### Change in volume per atom and distance to the site's neighbours of point defects in crystals that contain indium

This section looks at 15 point defects in crystals that contain indium. For each of them, the change in volume per atom and distance to the site's neighbours were calculated with PBEsol, using VASP.

| crystal | crystal structure | defect | change in volume (%) | mean distance to neighbours (Å) |
|---|---|---|---|---|
| Al2GaIn4P7 | R3m | 8.33% Zn | −1.44 | 2.3550 |
| Ga3InN4 | P3m1 | Pb-doped, cell of 32 atoms | 3.48 | 2.2074 |
| Al3In2As5 | R3m | 16.7% Ge | 0.92 | 2.4874 |
| ScInN2 | R-3m | 6.25% C | 0.61 | 2.3221 |
| Ga3In2As5 | R3m | Pb-doped, cell of 30 atoms | 1.44 | 2.7191 |
| Al5InAs6 | Cm | 20% Zn | −0.71 | 2.4480 |
| La3InC | Pm-3m | 25% S | 4.65 | 2.7772 |
| AlIn3N4 | P3m1 | 25% C | 1.41 | 2.1867 |
| MgZrInC | P-6m2 | B-doped, cell of 32 atoms | 1.09 | 2.3077 |
| Y2Sc2InN5 | I4/mmm | 4% C | 0.37 | 2.3386 |
| GaIn2P3 | I-4m2 | Cd-doped, −1% biaxial strain in the (001) plane, cell of 30 atoms | 0.56 | 2.5299 |
| Al7InP4N4 | Cm | 7.14% Ge | 0.59 | 1.9597 |
| Ga2In4Sb3P3 | P3m1 | 16.7% Ti | −0.08 | 2.5042 |
| In5As4P | Cm | 20% Zn | −5.38 | 2.4217 |
| Ga2InN3 | P6_3mc | O-doped, cell of 36 atoms | 0.49 | 2.1118 |

The largest distance to the site's neighbours is found for La3InC with 25% S and the smallest for Al7InP4N4 with 7.14% Ge, with values of 2.7772 Å and 1.9597 Å. In this table, there is no clear relation between the change in volume per atom and the distance to the site's neighbours. Taking only the 6 crystals that contain nitrogen, the mean distance to the site's neighbours comes out as 2.1877 Å, compared with 2.5056 Å for the remaining ones.